# Films that contain indium compared by surface energy and minimum direct gap

For 13 films that contain indium, the surface energy and minimum direct gap were calculated with r2SCAN in VASP. The results are listed in the table below.

```
crystal	crystal structure	film	surface energy (J/m²)	minimum direct gap (eV)
GaInBiAs(11-20)	R3m	13.2 Å	0.46	0.475
InAlN2(010)	Cm	6.6 Å	1.77	1.480
Al2GaIn2As5(11-20)	R3m	6.2 Å	0.71	0.860
Al2InSb2As(010)	Cm	8.7 Å	0.58	1.368
AlIn2Sb2As(010)	Imm2	19.8 Å	0.47	0.679
InAlSb2(11-20)	R3m	9.0 Å	0.51	1.300
ZnInAgTe3(010)	Cm	8.9 Å	0.27	1.570
ScIn2N3(100)	Cmc2_1	5.3 Å	1.59	1.321
InN(110)	zinc blende	16.1 Å	1.53	0.387
In3AsP2(11-20)	P3m1	6.4 Å	0.70	1.144
AlInCu2O4(10-10)	P-3m1	8.0 Å	0.68	1.280
InP(11-20)	wurtzite	4.1 Å	0.55	2.314
InHO2(100)	Pmn2_1	10.0 Å	1.36	2.213
```

InAlN2(010) has the highest surface energy in the table (1.77 J/m²). The lowest surface energy is found for ZnInAgTe3(010) (0.27 J/m²). In this set of crystals, surface energy and minimum direct gap appear to be unrelated. Among the 3 crystals that contain nitrogen, the surface energy averages 1.63 J/m², and among the others it averages 0.63 J/m².